# Computed minimum direct gap and effective hole mass of selected crystals that contain selenium

Listed are 6 crystals that contain selenium together with their minimum direct gap and effective hole mass. The values were calculated in CP2K 2026.2 with PBEsol. All structures used here were previously relaxed with r2SCAN+D3(BJ). The mean atomic mass in the table is not a result of the calculations but follows directly from the chemical formula.

| crystal | structure | mean atomic mass (u) | minimum direct gap (eV) | hole mass (mₑ) |
|---|---|---|---|---|
| W4Te3Se5 | Cm | 126 | 1.037 | 1.0 |
| PH2SeC8F3 | P-1 | 18 | 1.528 | 2.3 |
| AlPSe4 | I222 | 62 | 1.394 | 1.3 |
| W4Se5O3 | Cm | 98 | 0.941 | 0.7 |
| W4Se5S3 | Cm | 102 | 1.337 | 0.8 |
| Se2C | Pnma | 57 | 2.189 | 1.1 |

Crystals with a larger effective hole mass tend, on the whole, to have a larger minimum direct gap as well. W4Te3Se5 and W4Se5S3 illustrate that the relation is not strict: W4Te3Se5 has the larger effective hole mass of the two (1.0 mₑ against 0.8 mₑ), yet the smaller minimum direct gap (1.037 eV against 1.337 eV). Among the crystals listed, Se2C has the largest minimum direct gap, at 2.189 eV, and W4Se5O3 the smallest, at 0.941 eV.